The table below lists the formation energy, shear modulus and effective electron mass of 17 crystals of space group R-3m, all calculated with r2SCAN in the unnamed plane-wave code.

| crystal | formation energy (eV/atom) | shear modulus (GPa) | electron mass (mₑ) |
|---|---|---|---|
| La4ZrHf3O14 | -3.84 | 93.25 | 2.634 |
| La4Zr3HfO14 | -3.82 | 90.59 | 1.099 |
| MgZnO2 | -2.25 | 91.72 | 0.313 |
| Sc3AlN4 | -1.95 | 158.69 | 0.310 |
| AlGaCu2O4 | -1.89 | 76.32 | 0.569 |
| LaY4N5 | -1.86 | 111.75 | 0.214 |
| LaY2H6F3 | -1.83 | 30.49 | 0.364 |
| RbKSn2O3 | -1.58 | 24.08 | 0.308 |
| Y2ScGaN4 | -1.49 | 83.59 | 0.345 |
| KBiO2 | -1.37 | 40.70 | 0.367 |
| InCuO2 | -1.33 | 39.67 | 0.505 |
| Li2HCl | -1.17 | 18.17 | 0.480 |
| Ca3MgC4N8 | -0.96 | 21.89 | 0.590 |
| ZrSn3S8 | -0.79 | 27.11 | 0.456 |
| NaAsSe2 | -0.58 | 29.63 | 0.167 |
| K4CdP2 | -0.47 | 8.68 | 0.289 |
| MgZn3C4N8 | -0.29 | 32.49 | 0.627 |

The highest shear modulus in the table belongs to Sc3AlN4, at 158.69 GPa, and the lowest shear modulus to K4CdP2, at 8.68 GPa. Crystals with a higher formation energy tend to have a lower shear modulus. The rule does not hold for every pair. MgZn3C4N8 has a higher formation energy than Li2HCl (-0.29 eV/atom against -1.17 eV/atom), yet a higher shear modulus (32.49 GPa against 18.17 GPa). With formation energies of -1.86 eV/atom and -1.83 eV/atom, LaY4N5 and LaY2H6F3 are almost level in formation energy, but not in shear modulus, where they reach 111.75 GPa and 30.49 GPa. A mean shear modulus of 24.49 GPa for the 3 crystals that contain potassium stands against 64.67 GPa for all the others.